**Table of mean nearest-neighbour distance, electron affinity, ionisation energy and minimum direct gap for films with (100) faces that contain tellurium**

Calculations with PBE, carried out in the unnamed code, yielded the mean nearest-neighbour distance, electron affinity, ionisation energy and minimum direct gap of the 12 films with (100) faces that contain tellurium shown in the table.

| crystal | crystal structure | film | mean nearest-neighbour distance (Å) | electron affinity (eV) | ionisation energy (eV) | minimum direct gap (eV) |
|---|---|---|---|---|---|---|
| CsVAs2Te7(100) | C2 | 5.3 Å | 2.73 | 4.44 | 4.7 | 0.40 |
| Pb6Te2SeS3(100) | C2/m | 19.8 Å | 2.94 | 4.04 | 4.6 | 0.54 |
| Sn4PbTe4Se(100) | I4mm | 9.0 Å | 2.97 | 4.01 | 4.6 | 0.61 |
| B2Te5(100) | I4/m | 12.0 Å | 2.37 | 4.44 | 5.1 | 0.71 |
| Sc2GeTe3Se(100) | Imm2 | 11.6 Å | 2.70 | 4.19 | 4.8 | 0.92 |
| ZnHg2TeS2(100) | Imm2 | 8.6 Å | 2.43 | 4.41 | 5.6 | 1.15 |
| AlGaTeO6(100) | P-42_1m | 9.1 Å | 1.90 | 6.61 | 7.8 | 1.15 |
| MgCd3HgTe5(100) | Imm2 | 7.0 Å | 2.81 | 3.94 | 5.2 | 1.25 |
| Ga2TeS2(100) | I4_1md | 14.5 Å | 2.38 | 3.51 | 5.3 | 1.85 |
| Na4MgTe2Cl2(100) | I4/mmm | 11.8 Å | 2.76 | 2.88 | 4.3 | 1.86 |
| ZnCd4Te5(100) | Imm2 | 4.6 Å | 2.72 | 3.41 | 5.4 | 2.00 |
| Mg5TeSe3S(100) | Imm2 | 8.6 Å | 2.53 | 3.44 | 5.5 | 2.03 |

The largest mean nearest-neighbour distance in the table is found for Sn4PbTe4Se(100) (2.97 Å), the smallest for AlGaTeO6(100) (1.90 Å). Crystals with a higher ionisation energy tend to have a smaller mean nearest-neighbour distance. An exception is formed by ZnCd4Te5(100) and B2Te5(100): ZnCd4Te5(100) has the higher ionisation energy (5.4 eV against 5.1 eV), yet its mean nearest-neighbour distance is larger (2.72 Å against 2.37 Å).